Calculated electron affinity and surface energy of films with (100) faces

In this exercise we work with 17 films with (100) faces, whose electron affinity and surface energy were computed at the r2SCAN level in the unnamed plane-wave code.

```
crystal          crystal structure    film  electron affinity (eV)  surface energy (J/m²)
ZnCd2S3(100)                    C2  18.0 Å                    4.25                    0.5
CaPbH4(100)                 Pmn2_1   7.2 Å                    3.02                    0.3
LaZnPO(100)                 P4/nmm  12.0 Å                    2.53                    1.0
Mg3Zn2O5(100)                 C2/m  17.3 Å                    4.99                    2.9
LaBiTeO2(100)                 I4mm   4.0 Å                    2.67                    0.6
Zn2GeSnAs4(100)                I-4   5.7 Å                    4.87                    0.8
AlGa2As3(100)                 Imm2   4.0 Å                    3.59                    0.6
Cd5Se4S(100)                  Imm2   8.7 Å                    4.20                    0.4
NbGaO4(100)                  I-4m2   3.8 Å                    3.80                    0.6
SrAlGaSe4(100)              P4/nbm   7.7 Å                    3.52                    0.2
Pb3O4(100)                    Pbam   6.8 Å                    4.37                    0.3
SiC(100)                      C2/m  19.9 Å                    3.47                    1.4
Ga5AsP3N(100)                 Imm2   3.8 Å                    4.29                    0.6
ZrO2(100)                 P4_2/nmc   5.4 Å                    1.92                    1.9
WO3(100)                    P4/ncc  10.5 Å                    7.13                    0.9
MgAg2GeTe4(100)              I-42m  15.8 Å                    5.32                    0.5
ZnHgSe2(100)                Pna2_1  14.3 Å                    4.68                    0.3
```

No clear connection between electron affinity and surface energy can be read from these values. The electron affinity ranges from 1.92 eV for ZrO2(100) up to 7.13 eV for WO3(100).